We ran PBEsol calculations in VASP for 8 single layers, and the table gives their mean nearest-neighbour distance and electron affinity.

| crystal | mean nearest-neighbour distance (Å) | electron affinity (eV) |
|---|---|---|
| SbAsTeSe2 | 2.7602 | 4.77 |
| SnPbSe2 | 2.7462 | 3.37 |
| ZrPtSnSe6 | 2.5609 | 4.99 |
| ZrHf3TeSe7 | 2.6677 | 5.05 |
| HfBr2 | 2.7188 | 3.40 |
| K2O | 2.6104 | 1.09 |
| Bi3SbTe3Se3 | 2.9030 | 4.89 |
| CdBi2S4 | 2.7088 | 5.13 |

For the electron affinity, the two ends of the table are K2O at 1.09 eV and CdBi2S4 at 5.13 eV. We see no clear relation between the mean nearest-neighbour distance and the electron affinity here. Averaged over the 5 crystals that contain selenium, the electron affinity is 4.61 eV, against 3.21 eV for the rest. With a mean nearest-neighbour distance of 2.7188 Å for HfBr2 and 2.7088 Å for CdBi2S4, the two are close in mean nearest-neighbour distance. Their electron affinities, 3.40 eV and 5.13 eV, are clearly apart.